## Table of Poisson's ratio and elastic constant C12 for crystals of space group P4/mmm that contain silver

For 9 crystals of space group P4/mmm that contain silver we give the Poisson's ratio and elastic constant C12. All values were computed with PET-OMAD-S using UPET.

| crystal | Poisson's ratio | C12 (GPa) |
|---|---|---|
| Ta2Al5Ag | 0.2698 | 131.3 |
| AgIr3 | 0.2840 | 126.8 |
| AgRu3 | 0.2876 | 138.0 |
| TiGa2Ag | 0.3249 | 84.6 |
| CuAg | 0.3554 | 85.5 |
| InAg6Au | 0.3582 | 94.8 |
| Zn2CuAg | 0.3772 | 101.2 |
| Al5Ag3 | 0.3862 | 74.6 |
| AgSe3 | 0.3911 | 56.4 |

At 0.3911, the Poisson's ratio of AgSe3 is the highest in the table. That of Ta2Al5Ag, 0.2698, is the lowest. There is a general tendency for the Poisson's ratio to decrease as the elastic constant C12 increases. Zn2CuAg and TiGa2Ag go against this: Zn2CuAg has the higher elastic constant C12 (101.2 GPa against 84.6 GPa), yet its Poisson's ratio is higher (0.3772 against 0.3249).